# Crystals of four elements: formation energy and maximum atomic spin moment

The table below lists the formation energy and maximum atomic spin moment of 21 crystals of four elements, all calculated with PBE+U in VASP.

```json
[
  {"crystal": "Gd2Al15Ga3Pd6", "structure": "R32", "formation energy (eV/atom)": -0.602, "max. spin moment of an atom (μB)": 6.94},
  {"crystal": "MnFe2Co2O8", "structure": "C222_1", "formation energy (eV/atom)": -1.503, "max. spin moment of an atom (μB)": 4.31},
  {"crystal": "RbFeCu2F6", "structure": "Fm-3m", "formation energy (eV/atom)": -1.715, "max. spin moment of an atom (μB)": 4.42},
  {"crystal": "Nb3VPt4O13", "structure": "R3m", "formation energy (eV/atom)": -1.759, "max. spin moment of an atom (μB)": 0.22},
  {"crystal": "Mn3Zn2InO8", "structure": "R-3m", "formation energy (eV/atom)": -1.900, "max. spin moment of an atom (μB)": 3.92},
  {"crystal": "FeNiAg2F6", "structure": "R-3", "formation energy (eV/atom)": -1.952, "max. spin moment of an atom (μB)": 3.77},
  {"crystal": "Ba2CaNi3O6", "structure": "Fmmm", "formation energy (eV/atom)": -2.013, "max. spin moment of an atom (μB)": 1.69},
  {"crystal": "VReSbO6", "structure": "P2_1", "formation energy (eV/atom)": -2.019, "max. spin moment of an atom (μB)": 1.88},
  {"crystal": "RbLiCrO3", "structure": "Cmcm", "formation energy (eV/atom)": -2.033, "max. spin moment of an atom (μB)": 2.12},
  {"crystal": "Sr4Co6WO16", "structure": "Fmm2", "formation energy (eV/atom)": -2.054, "max. spin moment of an atom (μB)": 2.95},
  {"crystal": "LiVMo2O8", "structure": "C2/c", "formation energy (eV/atom)": -2.224, "max. spin moment of an atom (μB)": 1.85},
  {"crystal": "Ba2MnSO6", "structure": "Fm-3m", "formation energy (eV/atom)": -2.259, "max. spin moment of an atom (μB)": 4.59},
  {"crystal": "Li3V4CuO12", "structure": "C2", "formation energy (eV/atom)": -2.296, "max. spin moment of an atom (μB)": 0.00},
  {"crystal": "SrLuNi2O5", "structure": "Pmma", "formation energy (eV/atom)": -2.340, "max. spin moment of an atom (μB)": 1.59},
  {"crystal": "TaMnCuO4", "structure": "P4_322", "formation energy (eV/atom)": -2.358, "max. spin moment of an atom (μB)": 4.60},
  {"crystal": "Ba3CoGe5O14", "structure": "P321", "formation energy (eV/atom)": -2.450, "max. spin moment of an atom (μB)": 2.74},
  {"crystal": "Mg6MnCuO8", "structure": "P4/mmm", "formation energy (eV/atom)": -2.651, "max. spin moment of an atom (μB)": 4.42},
  {"crystal": "KMnZnF6", "structure": "Imma", "formation energy (eV/atom)": -2.808, "max. spin moment of an atom (μB)": 3.82},
  {"crystal": "CaYCr2O6", "structure": "Pmn2_1", "formation energy (eV/atom)": -2.910, "max. spin moment of an atom (μB)": 2.61},
  {"crystal": "LiCrCdF6", "structure": "P-31c", "formation energy (eV/atom)": -2.928, "max. spin moment of an atom (μB)": 2.91},
  {"crystal": "Sr2FeCoF9", "structure": "P2_1", "formation energy (eV/atom)": -3.308, "max. spin moment of an atom (μB)": 4.41}
]
```

There is no obvious connection between the formation energy and the maximum atomic spin moment across these crystals. Looking at the formation energy, the extremes are Gd2Al15Ga3Pd6 at −0.602 eV/atom and Sr2FeCoF9 at −3.308 eV/atom. Ba2MnSO6 and Li3V4CuO12 are close in formation energy (−2.259 eV/atom compared with −2.296 eV/atom) while their maximum atomic spin moment values, 4.59 μB and 0.00 μB, are well apart.